Listed below are mean nearest-neighbour distance, density of states near the Fermi level and work function of 11 films that contain aluminium. All values were calculated with LDA using CP2K.

```
crystal         crystal structure                     film  mean nearest-neighbour distance (Å)  DOS within 0.2 eV of the Fermi level (states/eV per atom)  work function (eV)
Al2CS(11-20)                  R3m                    8.5 Å                                 1.94                                                      0.240                3.95
AlNi(110)                       –  12 Å, Al at the surface                                 2.41                                                      0.471                4.90
TiAl2(001)               I4_1/amd                   17.9 Å                                 2.68                                                      0.413                4.42
Al2GaAs3(001)                Immm                   11.2 Å                                 2.51                                                      0.383                4.68
Al3CoCu(11-20)               P3m1                    6.1 Å                                 2.38                                                      0.528                4.80
AlSb(110)                    Cmcm                    8.4 Å                                 2.70                                                      0.417                4.96
YAl(110)                CsCl type                   12.6 Å                                 3.04                                                      0.513                3.80
Al3Ni(010)                   C2/m                    6.9 Å                                 2.49                                                      0.464                4.27
GaAlP2(001)                  Pmmn                   21.6 Å                                 2.48                                                      0.396                5.11
Al4Ni3(001)                  C2/m                    4.5 Å                                 2.36                                                      0.578                4.50
Zr5Al6Ga9(100)                  –  10 Å, Al at the surface                                 2.69                                                      0.613                4.44
```

Across these crystals, mean nearest-neighbour distance and density of states near the Fermi level appear unrelated.